## Summary of electron affinity, ionisation energy and minimum direct gap for films with (11-20) faces

Calculations with HSE06@PBE in GPAW 26.7.0 gave the electron affinity, ionisation energy and minimum direct gap listed here for 10 films with (11-20) faces. Before these calculations, the crystal structures were relaxed with PBEsol.

| crystal | crystal structure | film | electron affinity (eV) | ionisation energy (eV) | minimum direct gap (eV) |
|---|---|---|---|---|---|
| ZnSiN2(11-20) | P3m1 | 9.1 Å | 3.6 | 6.15 | 2.54 |
| ZnTe(11-20) | wurtzite | 12.8 Å | 3.0 | 5.68 | 2.71 |
| MgZn3S4(11-20) | P3m1 | 3.8 Å | 2.9 | 7.24 | 4.36 |
| GeS(11-20) | R3m | 11.3 Å | 3.8 | 5.07 | 1.26 |
| In2AsP(11-20) | P3m1 | 8.4 Å | 3.7 | 5.58 | 1.89 |
| Si(11-20) | P6_3/mmc | 5.7 Å, H-capped | 2.7 | 5.63 | 3.07 |
| Pb2TeSe(11-20) | R-3m | 8.9 Å | 3.6 | 4.97 | 1.38 |
| K4TeSe(11-20) | R-3m | 8.3 Å | 1.9 | 4.31 | 2.40 |
| Y2SO2(11-20) | P-3m1 | 3.8 Å | 1.9 | 5.72 | 3.97 |
| Na3YCl6(11-20) | R-3 | 7.0 Å | 2.0 | 8.16 | 6.12 |

As a tendency, crystals with a larger electron affinity showed a smaller minimum direct gap. This did not hold for MgZn3S4(11-20) and K4TeSe(11-20). MgZn3S4(11-20) had a larger electron affinity (2.9 eV, against 1.9 eV for K4TeSe(11-20)), and yet its minimum direct gap was larger: 4.36 eV against 2.40 eV.